### Maximum atomic spin moment and gap between filled and empty levels of hydrogen interstitials in crystals that contain oxygen

For each of 9 hydrogen interstitials in crystals that contain oxygen the table gives maximum atomic spin moment and gap between filled and empty levels from HSE06@PBE calculations run in GPAW. Geometries come from an earlier relaxation with PBE.

```
crystal    crystal structure                            defect  max. spin moment of an atom (μB)  gap between filled and empty levels (eV)
SiO2                P4_12_12  H interstitial, cell of 25 atoms                              0.26                                     5.370
Al2O3                   R-3c  H interstitial, cell of 41 atoms                              0.24                                     3.518
ZrO2                fluorite  H interstitial, cell of 25 atoms                              0.21                                     2.938
Y2O3                    R-3c  H interstitial, cell of 31 atoms                              0.17                                     2.607
MgZnAl4O8              F-43m  H interstitial, cell of 29 atoms                              0.21                                     2.387
WO3                   P4/nmm  H interstitial, cell of 33 atoms                              0.26                                     1.699
YTaO4                   P2/c  H interstitial, cell of 25 atoms                              0.42                                     1.279
Li6ZnO4             P4_2/nmc  H interstitial, cell of 45 atoms                              0.16                                     1.030
CdMoSnO6                P312  H interstitial, cell of 28 atoms                              0.30                                     0.635
```

Of all entries, the H interstitial in SiO2 reaches the largest gap between filled and empty levels, 5.370 eV, while the H interstitial in CdMoSnO6 has the smallest gap between filled and empty levels, 0.635 eV. Here the gap between filled and empty levels gives no clear indication of the maximum atomic spin moment.